For 7 crystals of space group P6_222, maximum zone-centre phonon frequency without LO shift, density and Debye temperature were calculated with MACE at the MACE-MPA-0 level, and the results are collected below.

```
crystal  max. phonon at Γ, no LO shift (cm⁻¹)  density (g/cm³)  elastic Debye temperature (K)
Mg2Pd                                     266              4.4                         293.14
MoPb2                                     130             12.5                         185.05
CaTeO4                                    795              3.4                         283.34
CaSeO4                                    849              2.9                         399.35
Mg2Co                                     282              3.5                         341.97
SiO2                                     1162              2.4                         541.43
VGa2                                      228              7.0                         336.89
```

Looking across the table, Debye temperature tends to fall as density rises, although the trend is not strict. Against this trend, VGa2 has a higher density than CaTeO4 (7.0 g/cm³ and 3.4 g/cm³), but its Debye temperature of 336.89 K is higher than the 283.34 K of CaTeO4. For the rest of the table the mean Debye temperature is 289.26 K, whereas the 3 crystals that contain oxygen average 408.04 K.